Computed lattice parameter b, formation energy, lattice parameter c and band gap for crystals of space group Pna2_1 that contain nitrogen

The table below lists the lattice parameter b, formation energy, lattice parameter c and band gap of 11 crystals of space group Pna2_1 that contain nitrogen, calculated with PBEsol in VASP.

| crystal | b (Å) | formation energy (eV/atom) | c (Å) | band gap (eV) |
|---|---|---|---|---|
| CdN2 | 4.482 | 0.66 | 3.824 | 0.714 |
| BeSiN2 | 5.744 | −1.37 | 4.676 | 4.949 |
| ZnSiN2 | 6.241 | −0.93 | 5.029 | 3.397 |
| GaAlN2 | 6.286 | −1.07 | 5.096 | 3.010 |
| ScBN2 | 6.435 | −1.29 | 4.594 | 1.802 |
| MgSiN2 | 6.470 | −1.32 | 4.994 | 4.056 |
| InAlN2 | 6.636 | −0.76 | 5.363 | 1.597 |
| ZnSnN2 | 6.719 | −0.09 | 5.471 | 0.148 |
| GaInN2 | 6.729 | −0.31 | 5.443 | 0.620 |
| ScGaN2 | 6.804 | −1.15 | 5.128 | 3.175 |
| ScInN2 | 7.052 | −0.89 | 5.486 | 2.014 |

Where the lattice parameter b is larger, the lattice parameter c is usually larger too. An exception is ScBN2: its lattice parameter b is larger than that of ZnSiN2 (6.435 Å against 6.241 Å), yet its lattice parameter c is smaller (4.594 Å against 5.029 Å). Among these crystals, CdN2 has the smallest lattice parameter c (3.824 Å) and ScInN2 the largest (5.486 Å). Take the 3 crystals that contain indium. Their mean lattice parameter c is 5.431 Å, against 4.851 Å for the others.